**Shear modulus, elastic constant C12 and elastic constant C33 of crystals of four elements: calculated values**

For 10 crystals of four elements, I calculated the shear modulus, elastic constant C12 and elastic constant C33 with PET-MAD-S 1.6 in UPET. The results are in the table below.

```
crystal              shear modulus (GPa)  C12 (GPa)  C33 (GPa)
Nb2W2CN (P4mm)                     137.1        201      483.9
Ru2Mo2P3C (P3m1)                   110.9        153      451.1
Ti4TaC2N3 (R3m)                    160.0        146      432.1
TiTlCuN2 (P-4m2)                    32.0         94       85.7
CoCuSeO (R3m)                       37.7         66      370.5
AlIn2As2N (P3m1)                    34.3         49      158.7
AlGaSbP (P3m1)                      33.6         39      139.3
In8Sb3As2P3 (P3m1)                  24.5         38      106.1
Mg3ZnHg2Te6 (P3m1)                  11.6         30       68.4
Li4PbSe2I2 (P4/mmm)                 12.1         22       33.4
```

Of the crystals in the table, Ti4TaC2N3 has the highest shear modulus, at 160.0 GPa, and Mg3ZnHg2Te6 has the lowest shear modulus, at 11.6 GPa. The elastic constant C33 and the shear modulus tend to rise together: crystals with a higher elastic constant C33 mostly show a higher shear modulus.

This does not hold for Nb2W2CN and Ti4TaC2N3. The elastic constant C33 of Nb2W2CN is higher, at 483.9 GPa against 432.1 GPa, but its shear modulus is lower, at 137.1 GPa against 160.0 GPa. Averaged over the 3 crystals that contain carbon, the shear modulus is 136.0 GPa. For the remaining crystals it is 26.5 GPa.